Calculated values of the volume per atom and density are presented for 10 crystals of space group P-62m. The calculations were carried out with VASP at the r2SCAN level. The column for mean atomic mass is taken from the formula and is not a result of the calculations.

| crystal | volume per atom (Å³) | density (g/cm³) | mean atomic mass (u) |
|---|---|---|---|
| PbBi5 | 31.2 | 11.1 | 209 |
| Lu8Te | 28.6 | 9.9 | 170 |
| YMgAu | 22.1 | 7.8 | 103 |
| LaGaPt | 21.7 | 10.3 | 135 |
| TaP | 17.9 | 9.8 | 106 |
| V3Cu2TeS6 | 16.7 | 5.0 | 50 |
| ZrRuSi | 15.9 | 7.7 | 73 |
| ZrAlNi | 15.8 | 6.2 | 59 |
| V10Si3Ge3 | 13.5 | 6.3 | 51 |
| ZrNb2N3 | 11.3 | 7.8 | 53 |

PbBi5 shows the largest volume per atom of the set (31.2 Å³). At the other end lies ZrNb2N3, with 11.3 Å³. On the whole, the data show a positive tendency, with a higher mean atomic mass mostly found alongside a larger volume per atom. One exception is V3Cu2TeS6 relative to ZrAlNi. The volume per atom is 16.7 Å³ for V3Cu2TeS6 and 15.8 Å³ for ZrAlNi, but the mean atomic mass of V3Cu2TeS6, 50 u, is lower than the 59 u of ZrAlNi. The 3 crystals that contain zirconium have a mean volume per atom of 14.3 Å³, compared with 21.7 Å³ for the remainder.